Surface energy and work function for a set of films with (001) faces

The table below lists the surface energy and work function of 10 films with (001) faces, as calculated with PBEsol in GPAW.

```
crystal        crystal structure    film  surface energy (J/m²)  work function (eV)
PtGe(001)                   Pnma  15.2 Å                   1.39                 4.7
CoNiSiGe(001)               P2_1   4.5 Å                   1.21                 4.7
MoGe2(001)                I4/mmm  16.4 Å                   1.75                 4.4
Au(001)                      fcc  12.2 Å                   1.15                 5.2
YS(001)                rock salt  21.8 Å                   0.70                 2.5
MgPb(001)                   Pmma  21.4 Å                   0.46                 3.9
Na4IrO4(001)                I4/m   4.7 Å                   0.51                 3.1
GaRu2Bi(001)                P2_1  15.2 Å                   1.00                 4.3
IrSn4(001)                  Ccce   9.5 Å                   1.08                 4.3
IrO2(001)               I4_1/amd   7.2 Å                   1.48                 5.0
```

The highest surface energy in the table is found for MoGe2(001), at 1.75 J/m², and the lowest surface energy for MgPb(001), at 0.46 J/m². Crystals with a higher surface energy are generally found to have a larger work function as well, although the trend is not followed in every case.

The trend does not hold for MoGe2(001) and Au(001): although MoGe2(001) has the higher surface energy of the two (1.75 J/m² against 1.15 J/m²), its work function of 4.4 eV is smaller than the 5.2 eV of Au(001). Likewise, the tendency is not followed by YS(001) and MgPb(001). For YS(001), a surface energy of 0.70 J/m² is found, against 0.46 J/m² for MgPb(001), while the work function of YS(001) (2.5 eV) is smaller than that of MgPb(001) (3.9 eV). If the crystals that contain germanium are taken separately, 3 in number, their mean surface energy is found to be 1.45 J/m², compared with 0.91 J/m² for the remainder.